### Table of distance to the site's neighbours and change in volume per atom for point defects in crystals that contain copper

We ran PBE+D3(BJ) calculations in Quantum ESPRESSO 7.5 for 6 point defects in crystals that contain copper, and the table gives their distance to the site's neighbours and change in volume per atom.

```
crystal     crystal structure                      defect  mean distance to neighbours (Å)  change in volume (%)
Sr2CuBr2O2             I4/mmm   S-doped, cell of 35 atoms                             2.80                 -1.46
CuI                      P3m1                    5.56% Te                             2.57                 -0.31
CuBiSCl2                 Cmcm  Se-doped, cell of 30 atoms                             2.40                  1.29
CuCl2                    C2/m                      25% Au                             2.37                  5.28
GaInCu2O4               P-3m1                      25% Cl                             2.11                 14.26
CuSnO2                   P4mm  Al-doped, cell of 32 atoms                             1.84                  2.17
```

For the change in volume per atom, the two ends of the table are S-doped Sr2CuBr2O2 at -1.46 % and GaInCu2O4 with 25% Cl at 14.26 %. The distance to the site's neighbours and the change in volume per atom tend to move in opposite directions: a larger distance to the site's neighbours usually comes with a smaller change in volume per atom. CuCl2 with 25% Au and Al-doped CuSnO2 go against this. The distance to the site's neighbours is 2.37 Å for CuCl2 with 25% Au and 1.84 Å for Al-doped CuSnO2, while the change in volume per atom is 5.28 % for CuCl2 with 25% Au and 2.17 % for Al-doped CuSnO2, so CuCl2 with 25% Au has the larger change in volume per atom despite its larger distance to the site's neighbours.